In this section we look at 13 point defects in crystals that contain tantalum, whose change in volume per atom and density of states near the Fermi level were calculated with PBEsol in VASP and are given in the table below.

| crystal | crystal structure | defect | change in volume (%) | DOS within 0.4 eV of the Fermi level (states/eV per atom) |
|---|---|---|---|---|
| Ta4SeS | P4mm | P-doped, cell of 24 atoms | -0.99 | 0.480 |
| TaNbN2 | P3m1 | 11.1% Mo | -0.33 | 0.185 |
| TaNb2N3 | P-6m2 | W-doped, +1.5% biaxial strain in the (0001) plane, cell of 24 atoms | -0.26 | 0.101 |
| Ta4CN | P-3m1 | O-doped, cell of 24 atoms | -0.22 | 0.401 |
| TaVWN3 | P-6 | 16.7% Nb | -0.02 | 0.560 |
| TiTaC2 | R-3m | W-doped, cell of 28 atoms | 0.08 | 0.303 |
| HfTa2C3 | P2/m | 25% Nb | 0.12 | 0.285 |
| TaMo3N4 | P-6m2 | 6.25% C | 0.37 | 0.334 |
| TaNb4N5 | Cm | 20% O | 0.50 | 0.316 |
| TaNbC2 | P4/mmm | Hf-doped, cell of 32 atoms | 0.58 | 0.325 |
| TiTaAl2 | Cmmm | Zr-doped, cell of 36 atoms | 0.91 | 0.640 |
| TiTaSi4 | F222 | 25% Zr | 1.63 | 0.264 |
| TaHg3 | Cu3Au type | 16.7% Pb | 3.69 | 0.526 |

The change in volume per atom does not appear to follow the density of states near the Fermi level in any clear way across this table.